Here we have 7 crystals that contain silicon. For each one the table gives the density, effective hole mass and minimum direct gap. These are calculated values, from LDA runs in SIESTA.

| crystal | density (g/cm³) | hole mass (mₑ) | minimum direct gap (eV) |
|---|---|---|---|
| Mg4SiSnO8 (P3m1) | 3.996 | 3.3 | 2.98 |
| SiSn3O8 (Cmmm) | 6.474 | 1.5 | 0.99 |
| SnSiO4 (P2_1/c) | 6.015 | 1.5 | 1.93 |
| SiGe2SnO8 (Cmmm) | 6.096 | 1.4 | 1.67 |
| MgSiN2 (I-42d) | 3.200 | 1.4 | 3.60 |
| SiGeO4 (Cmmm) | 5.353 | 1.3 | 2.93 |
| Ti4PdPt3Si4 (P-43m) | 8.464 | 0.8 | 0.87 |

Which crystal has the highest density? It is Ti4PdPt3Si4, at 8.464 g/cm³. The lowest belongs to MgSiN2, at 3.200 g/cm³. Try ranking the rows. The list by density is the list by minimum direct gap turned upside down. Not one crystal breaks this.